Table of bulk modulus, mean nearest-neighbour distance, transverse speed of sound and longitudinal speed of sound for crystals that contain carbon

I calculated the bulk modulus, mean nearest-neighbour distance, transverse speed of sound and longitudinal speed of sound of 10 crystals that contain carbon with PET-OMat-S in UPET 0.3.1, and the table below lists the results.

```
crystal              bulk modulus (GPa)  mean nearest-neighbour distance (Å)  transverse speed of sound (km/s)  longitudinal speed of sound (km/s)
GeSnPbC (Pmm2)                     50.9                               2.3931                              1.63                                3.29
Zr2HfC (P6_3/mmc)                 112.1                               2.5424                              2.65                                4.77
Cr4GaTlC2 (P-6m2)                 129.8                               2.1871                              3.09                                5.29
La4C2N5 (C2/m)                    134.7                               1.9183                              3.26                                5.85
Sc2Pd3Ru3C2 (P-4m2)               191.2                               2.2276                              2.41                                5.45
NbAlC2 (P4/mmm)                   242.2                               2.1995                              5.48                                9.14
HfTi2Nb2C2N3 (Imm2)               266.3                               2.1872                              4.31                                7.61
Ta3Nb3C2N4 (C2)                   283.2                               2.1064                              3.86                                6.84
Ta2Nb3V2C7 (R3m)                  289.3                               2.1830                              4.41                                7.59
TaNbCN (Pmma)                     306.1                               2.2214                              3.63                                6.69
```

The highest transverse speed of sound here belongs to NbAlC2, at 5.48 km/s. At the other end is GeSnPbC, with 1.63 km/s. As a rule, a higher longitudinal speed of sound goes with a higher transverse speed of sound in this table. Sc2Pd3Ru3C2 does not fit this: its longitudinal speed of sound is higher than that of Zr2HfC (5.45 km/s against 4.77 km/s), yet its transverse speed of sound is lower (2.41 km/s against 2.65 km/s). For the 5 entries that contain niobium, the mean transverse speed of sound comes to 4.34 km/s, compared with 2.61 km/s for all others.